**Results for films with (11-20) faces: band gap, ionisation energy and electron affinity**

This table gives the band gap, ionisation energy and electron affinity for 10 films with (11-20) faces. The values come from calculations with PBEsol+D3(BJ), done in SIESTA 5.4.2. The geometry of each crystal was relaxed beforehand, using r2SCAN.

```
crystal            crystal structure             film  band gap (eV)  ionisation energy (eV)  electron affinity (eV)
Ge(11-20)                   P6_3/mmc  6.0 Å, H-capped            2.1                   4.860                     2.7
MgSiO3(11-20)                    R3c            7.3 Å            3.5                   6.559                     3.0
KIO3(11-20)                      R3m           12.3 Å            2.9                   5.969                     3.0
InCdSbS(11-20)                   R3m            4.4 Å            2.1                   5.292                     3.2
In5Sb2AsP2(11-20)                R3m            8.7 Å            1.0                   4.810                     3.8
ZnSiO3(11-20)                    R3m           11.0 Å            2.8                   6.827                     4.0
Al3GaP2N2(11-20)                P3m1            8.7 Å            1.0                   5.006                     4.0
Cd4HgS5(11-20)                   R3m            8.3 Å            1.6                   5.793                     4.2
AlIn2P2N(11-20)                 P3m1            7.7 Å            1.0                   5.253                     4.3
GaInS3(11-20)                    R3c            6.4 Å            1.2                   5.988                     4.8
```

The ionisation energy of ZnSiO3(11-20) is 6.827 eV, the highest in the table. The ionisation energy of In5Sb2AsP2(11-20) is 4.810 eV, the lowest. As a tendency, the band gap is larger in crystals whose ionisation energy is higher. This does not hold for every pair. GaInS3(11-20) does not fit the pattern when set beside Ge(11-20). Its ionisation energy is higher (5.988 eV against 4.860 eV). Its band gap is smaller (1.2 eV against 2.1 eV). For InCdSbS(11-20) and AlIn2P2N(11-20), the ionisation energy is nearly the same, 5.292 eV against 5.253 eV. The band gap differs clearly, 2.1 eV against 1.0 eV. The 3 crystals that contain oxygen have a mean ionisation energy of 6.452 eV. For the others, the mean is 5.286 eV.